The table lists band gap, density and volume per atom for 10 crystals of space group R32. I calculated every value with r2SCAN, running VASP.

| crystal | band gap (eV) | density (g/cm³) | volume per atom (Å³) |
|---|---|---|---|
| GaInO3 | 2.3 | 6.9 | 11.218 |
| Sc5BN6 | 2.0 | 3.5 | 12.493 |
| Fe6TeSe5 | 0.7 | 6.4 | 18.407 |
| AgAu5 | 0.0 | 17.2 | 17.554 |
| In5Au6Bi | 0.0 | 11.8 | 22.972 |
| Ag5Sn | 0.0 | 10.0 | 18.249 |
| Nb2VN3 | 0.0 | 7.6 | 10.151 |
| TiNb5N6 | 0.0 | 7.9 | 10.471 |
| ZrNb5N6 | 0.0 | 8.0 | 11.074 |
| HfNb5N6 | 0.0 | 9.3 | 10.785 |

The highest density belongs to AgAu5 (17.2 g/cm³), while Sc5BN6 has the lowest (3.5 g/cm³). Crystals with a larger band gap mostly have a lower density, though not in every case. GaInO3 doesn't follow this. Its band gap is larger than that of Sc5BN6 (2.3 eV against 2.0 eV), yet its density, 6.9 g/cm³, is higher than the 3.5 g/cm³ of Sc5BN6. With one element moving down its group, as in TiNb5N6 7.9 g/cm³, ZrNb5N6 8.0 g/cm³, HfNb5N6 9.3 g/cm³, the density rises throughout. A mean density of 7.3 g/cm³ holds for the 5 crystals that contain nitrogen, compared with 10.5 g/cm³ for the others.